This table covers 11 films that contain aluminium. Its columns show the density of states near the Fermi level, mean nearest-neighbour distance, surface energy and band gap. Each value is the result of a calculation with PBEsol, done in VASP 6.6.1.

```
crystal,crystal structure,film,DOS within 0.2 eV of the Fermi level (states/eV per atom),mean nearest-neighbour distance (Å),surface energy (J/m²),band gap (eV)
AlGaBSb3(11-20),P3m1,6.2 Å,0.19,2.3796,0.422,0.00
AlAg(11-20),R-3m,5.8 Å,0.32,2.6337,1.017,0.00
Al3CuAg(11-20),P3m1,8.4 Å,0.33,2.5244,0.964,0.00
Al3Ni(11-20),R-3m,8.4 Å,0.41,2.4758,1.417,0.00
AlNi(110),CsCl type,22.3 Å,0.44,2.4598,1.797,0.00
AlGaNiPd(110),P4mm,8.3 Å,0.46,2.4682,1.357,0.00
Al4CoRu(11-20),R-3m,4.0 Å,0.55,2.3448,1.645,0.00
Al6Co(100),I4/mmm,7.0 Å,0.61,2.5960,1.599,0.00
Al6Co2RhRu3(100),P2/m,18.6 Å,0.65,2.5044,2.561,0.00
Al4CuRu(11-20),R-3m,4.1 Å,0.75,2.4365,1.537,0.00
Al2CoNi(100),P2_1,4.6 Å,0.83,2.3411,2.079,0.00
```

As a rule, the density of states near the Fermi level goes up with the surface energy. It is a tendency, not a law. AlNi(110) and Al4CuRu(11-20) go against the trend. The surface energy is 1.797 J/m² for AlNi(110) and 1.537 J/m² for Al4CuRu(11-20). But the density of states near the Fermi level is 0.44 states/eV per atom for AlNi(110) and 0.75 states/eV per atom for Al4CuRu(11-20), so it is lower for AlNi(110).

4 crystals in the table contain cobalt. Their mean surface energy is 1.971 J/m². For the rest, it is 1.216 J/m². At the top for surface energy stands Al6Co2RhRu3(100), with 2.561 J/m². At the bottom stands AlGaBSb3(11-20), with 0.422 J/m².